### Worked example: maximum shift of a host atom, outward shift of the neighbours and defect formation energy of point defects in crystals that contain titanium

Here are 17 point defects in crystals that contain titanium together with their maximum shift of a host atom, outward shift of the neighbours and defect formation energy. These values are calculated, not measured: the method is MACE-MPA-0, and the program is MACE.

| crystal | crystal structure | defect | max. shift of a host atom (Å) | mean outward shift of neighbours (Å) | defect formation energy (eV) |
|---|---|---|---|---|---|
| TiNbRu2 | Heusler | Ti-on-Nb antisite, cell of 32 atoms | 0.03 | -0.03 | -1.258 |
| TiNbCN | P4/mmm | N-on-C antisite, cell of 32 atoms | 0.09 | 0.05 | -1.057 |
| BaSr2Ti3O9 | P4/mmm | Ba-on-Sr antisite, cell of 30 atoms | 0.09 | 0.03 | 0.417 |
| TiVZn6 | P4/mmm | V-on-Zn antisite (next to 4 Ti and 8 Zn), cell of 32 atoms | 0.08 | -0.03 | 0.810 |
| Ti3Al8Mo | Imm2 | Al vacancy (site 6 of 8), cell of 23 atoms | 0.12 | -0.01 | 1.729 |
| Ti3Co3SiGe2 | P-6 | Co-on-Ge antisite (next to 3 Co and 6 Ti), cell of 27 atoms | 0.14 | -0.07 | 1.734 |
| TiTaNb2N4 | P3m1 | N vacancy (next to 3 Ta and 3 Ti), +1.5% biaxial strain in the (0001) plane, cell of 31 atoms | 0.12 | 0.01 | 2.034 |
| Ti6Al5Ga | C2/m | Al vacancy (site 1 of 3), cell of 35 atoms | 0.02 | 0.00 | 2.611 |
| Hf3TiN4 | Pm-3m | N vacancy (next to 4 Hf and 2 Ti), cell of 31 atoms | 0.09 | 0.05 | 3.084 |
| TiO2 | P4_2/mnm | Ti vacancy, cell of 47 atoms | 0.23 | 0.16 | 3.301 |
| HfTi6N7 | C2/m | Ti vacancy (site 2 of 3), cell of 27 atoms | 0.13 | 0.06 | 3.397 |
| Hf3Ti3C2N4 | Cm | Ti vacancy (next to 2 C and 4 N), cell of 35 atoms | 0.15 | 0.10 | 4.154 |
| Mg2TiGeO6 | R3 | O vacancy (site 1 of 2), cell of 39 atoms | 0.22 | 0.09 | 4.643 |
| HfTi2CN2 | P-3m1 | Ti vacancy, cell of 23 atoms | 0.09 | 0.07 | 4.882 |
| ZrHf2TiO8 | P-42m | O vacancy (3-fold site), cell of 23 atoms | 0.21 | 0.09 | 5.195 |
| Hf2TiC2N | I4mm | Hf vacancy (next to 5 C and 1 N), cell of 29 atoms | 0.12 | 0.07 | 6.654 |
| BaTiO3 | P4mm | Ba vacancy, −1% biaxial strain in the (001) plane, cell of 29 atoms | 0.19 | 0.07 | 7.932 |

Comparing the columns, crystals with a larger maximum shift of a host atom mostly have a larger outward shift of the neighbours as well. An exception appears with the Co-on-Ge antisite in Ti3Co3SiGe2 and the N-on-C antisite in TiNbCN. Although the Co-on-Ge antisite in Ti3Co3SiGe2 has the larger maximum shift of a host atom (0.14 Å against 0.09 Å), its outward shift of the neighbours of -0.07 Å is smaller than the 0.05 Å of the N-on-C antisite in TiNbCN. The largest maximum shift of a host atom in the table belongs to the Ti vacancy in TiO2 (0.23 Å). The smallest belongs to the Al vacancy in Ti6Al5Ga (0.02 Å).

These are neutral defects, and the energies count atoms as exchanged with the pure elements.